**Table of minimum direct gap, surface energy and electron affinity for films with (100) faces**

The unnamed code was used with HSE06 to calculate the minimum direct gap, surface energy and electron affinity of the 9 films with (100) faces tabulated below.

| crystal | crystal structure | film | minimum direct gap (eV) | surface energy (J/m²) | electron affinity (eV) |
|---|---|---|---|---|---|
| Zn2GeSnAs4(100) | I-4 | 8.6 Å | 0.9 | 0.865 | 4.650 |
| Sr2TiO4(100) | I4/mmm | 3.9 Å | 4.1 | 0.838 | 1.022 |
| Sr2MgSb2(100) | Cmc2_1 | 7.1 Å | 0.8 | 0.794 | 3.266 |
| Mg2CdSeS2(100) | Cmc2_1 | 18.5 Å | 3.5 | 0.548 | 3.283 |
| SrO2(100) | Cmcm | 10.3 Å | 4.0 | 0.388 | 1.080 |
| Ag2GeTeS2(100) | Imm2 | 6.2 Å | 1.7 | 0.286 | 4.280 |
| Zn4CdTe4Se(100) | Imm2 | 4.3 Å | 3.1 | 0.215 | 2.892 |
| MgZn2Hg2Te5(100) | I-4m2 | 4.5 Å | 2.2 | 0.168 | 3.319 |
| Cd4HgTe4Se(100) | Imm2 | 4.5 Å | 2.5 | 0.167 | 3.322 |

On the whole, minimum direct gap and electron affinity move in opposite directions: where the minimum direct gap is larger, the electron affinity tends to be smaller. Cd4HgTe4Se(100) and Sr2MgSb2(100) go against this tendency. The minimum direct gap of Cd4HgTe4Se(100) is larger (2.5 eV compared with 0.8 eV), but its electron affinity, at 3.322 eV, is larger than the 3.266 eV of Sr2MgSb2(100).